**Formation energy and band gap on the k-point mesh of crystals that contain niobium**

The table gives calculated values of the formation energy and band gap on the k-point mesh for 8 crystals that contain niobium. The calculations were done in VASP with PBE+U. Zero stands for any gap under 0.1 eV. Whether all of these crystals can be made is not something these calculations can show. Some of them exist only on paper.

```
crystal	formation energy (eV/atom)	gap on the k-point mesh (eV)
Nb2ZnNi3O9 (P3c1)	-2.148	2.74
Nb2Mn2Zn2O9 (P-3c1)	-2.444	2.00
Nb2CrFeO8 (Imm2)	-2.605	1.77
K3Nb3Co2O12 (P-62m)	-2.381	1.64
SrNb2Co2O9 (Cmc2_1)	-2.424	1.50
NbVMn2O7 (Ima2)	-2.408	0.91
EuNb2Bi2O9 (Cmc2_1)	-2.681	0.45
RbNbMn3O9 (Pmn2_1)	-2.102	0.00
```

For this set of crystals, the formation energy does not follow the band gap on the k-point mesh in any obvious way. Among these crystals, the formation energy is highest for RbNbMn3O9 (-2.102 eV/atom) and lowest for EuNb2Bi2O9 (-2.681 eV/atom).